The lattice parameter c, density and mean nearest-neighbour distance of 8 crystals of space group R3c that contain oxygen were calculated with MACE-MPA-0 in MACE and are tabulated below. Mean atomic mass is fixed by the formula and needs no calculation.

| crystal | mean atomic mass (u) | c (Å) | density (g/cm³) | mean nearest-neighbour distance (Å) |
|---|---|---|---|---|
| ScCrO3 | 29.0 | 13.9738 | 4.4 | 2.029 |
| TiZnO3 | 32.2 | 13.9384 | 5.0 | 1.905 |
| TiGaO3 | 33.1 | 13.9444 | 5.2 | 1.962 |
| GaFeO3 | 34.7 | 13.7977 | 5.6 | 1.960 |
| CdTiO3 | 41.7 | 13.8766 | 5.9 | 1.949 |
| VInO3 | 42.8 | 14.0600 | 6.0 | 2.055 |
| HfMnO3 | 56.3 | 14.5138 | 7.3 | 2.086 |
| CrBiO3 | 61.8 | 13.9223 | 8.1 | 2.088 |

CrBiO3 has the highest density in the table, at 8.1 g/cm³, and ScCrO3 the lowest, at 4.4 g/cm³. The crystals fall in the same order by mean atomic mass as by density, without exception.